## Computed electron affinity, ionisation energy and minimum direct gap for films with (100) faces

This table holds calculated electron affinity, ionisation energy and minimum direct gap for 10 films with (100) faces, obtained with RPBE in SIESTA. The geometries used here came from an earlier relaxation with PBEsol.

| crystal | crystal structure | film | electron affinity (eV) | ionisation energy (eV) | minimum direct gap (eV) |
|---|---|---|---|---|---|
| Mg5ZnO6(100) | C2/m | 19.0 Å | 1.093 | 4.6 | 3.7 |
| ZrO2(100) | P4_2/nmc | 7.2 Å | 2.079 | 5.5 | 3.5 |
| Al2GaN3(100) | Cmc2_1 | 9.4 Å | 2.894 | 5.7 | 2.8 |
| Nb2O5(100) | C2/m | 6.4 Å | 3.667 | 5.4 | 2.8 |
| HfTiO4(100) | C2/m | 10.1 Å | 3.278 | 5.6 | 2.6 |
| Ga2O3(100) | C2/m | 17.9 Å | 4.524 | 6.9 | 2.3 |
| Al3As2P(100) | I-4m2 | 4.0 Å | 3.439 | 5.4 | 2.2 |
| HfSnS4(100) | P2_1 | 6.2 Å | 4.912 | 6.5 | 1.6 |
| Si3Ge2(100) | C2/m | 9.8 Å, H-capped | 3.360 | 4.5 | 1.1 |
| GaInN2(100) | Pmn2_1 | 5.0 Å | 4.243 | 5.0 | 0.7 |

Crystals with a larger electron affinity mostly had a smaller minimum direct gap. This did not hold for Ga2O3(100) and Si3Ge2(100). Ga2O3(100) had a larger electron affinity (4.524 eV, against 3.360 eV for Si3Ge2(100)), and yet its minimum direct gap was larger: 2.3 eV against 1.1 eV. The tendency also failed for HfSnS4(100) and GaInN2(100). Here HfSnS4(100) was the crystal with the larger electron affinity, 4.912 eV compared with 4.243 eV, and still its minimum direct gap was larger than that of GaInN2(100): 1.6 eV against 0.7 eV. Taken as a group, the 5 crystals that contain oxygen averaged 3.0 eV in minimum direct gap, the remaining ones 1.7 eV. For minimum direct gap, the extremes were Mg5ZnO6(100) at 3.7 eV and GaInN2(100) at 0.7 eV.